Using GPAW 26.7.0 at the LDA level, we computed the formation energy, density of states near the Fermi level and Fermi velocity of 16 crystals of the CsCl type. The table collects these results.

```
crystal  formation energy (eV/atom)  DOS within 0.2 eV of the Fermi level (states/eV per atom)  mean Fermi velocity (×10⁵ m/s)
CeTe                         −1.189                                                       4.24                           1.007
CoRh                          0.262                                                       2.04                           2.704
ZrCu                         −0.129                                                       1.30                           3.149
RuMo                          0.369                                                       2.10                           3.346
TiTa                          0.091                                                       1.87                           4.024
FeRu                          0.244                                                       1.25                           4.326
ZnRh                         −0.377                                                       0.78                           4.727
AlAg                         −0.012                                                       0.44                           7.784
PdSi                         −0.330                                                       0.33                           8.994
LiAg                         −0.205                                                       0.30                          10.136
LiZn                         −0.129                                                       0.29                          11.117
GaAg                          0.035                                                       0.35                          11.400
GaBi                          0.108                                                       0.55                          12.362
LiBi                         −0.412                                                       0.34                          14.397
LiPb                         −0.333                                                       0.33                          14.451
ZnAl                          0.129                                                       0.35                          16.687
```

The Fermi velocity ranges from 1.007 ×10⁵ m/s for CeTe to 16.687 ×10⁵ m/s for ZnAl. Compare the Fermi velocity with the density of states near the Fermi level: where the first is higher, the second is usually lower. The tendency does not hold for ZnAl and LiZn. The Fermi velocity of ZnAl is higher, 16.687 ×10⁵ m/s against 11.117 ×10⁵ m/s, but its density of states near the Fermi level, 0.35 states/eV per atom, is higher than that of LiZn, 0.29 states/eV per atom. Averaged over the 4 crystals that contain lithium, the Fermi velocity is 12.525 ×10⁵ m/s. For the remaining crystals the average is 6.709 ×10⁵ m/s.